The table below lists 10 crystals of space group P-3m1. For each crystal it gives the elastic constant C13, elastic constant C12 and Poisson's ratio. All values were calculated with PBEsol in the unnamed code.

```
crystal    C13 (GPa)  C12 (GPa)  Poisson's ratio
CdAg2Au           88     109.23             0.39
Ta2Nb4C3         134     155.35             0.32
Lu3Sb2S           60      37.23             0.25
Ge3C              40      49.79             0.25
AgPtBi2           62      81.92             0.37
ZrVN2            218      85.99             0.24
ScGaCu2O4        110      80.87             0.35
ZrTaC2           169     141.21             0.21
TiAlWC           132      54.28             0.21
Sc2Se3             6      22.71             0.31
```

- Now compare the elastic constant C13 with the elastic constant C12. Crystals with a higher elastic constant C13 mostly have a higher elastic constant C12 as well. This is a tendency, not a strict rule.
- Here is one exception. The elastic constant C13 of ZrVN2 is 218 GPa, and that of Ta2Nb4C3 is 134 GPa. So ZrVN2 has the higher elastic constant C13. But the elastic constant C12 of ZrVN2 is lower: 85.99 GPa, compared with 155.35 GPa for Ta2Nb4C3.
- Likewise, TiAlWC and CdAg2Au do not fit the tendency. The elastic constant C13 of TiAlWC, 132 GPa, is higher than the 88 GPa of CdAg2Au. Even so, TiAlWC has the lower elastic constant C12. Its value is 54.28 GPa, while CdAg2Au has 109.23 GPa.
- Ta2Nb4C3 and TiAlWC make an instructive pair. The elastic constant C13 is 134 GPa for Ta2Nb4C3 and 132 GPa for TiAlWC. The elastic constant C12, however, is 155.35 GPa for Ta2Nb4C3 and 54.28 GPa for TiAlWC.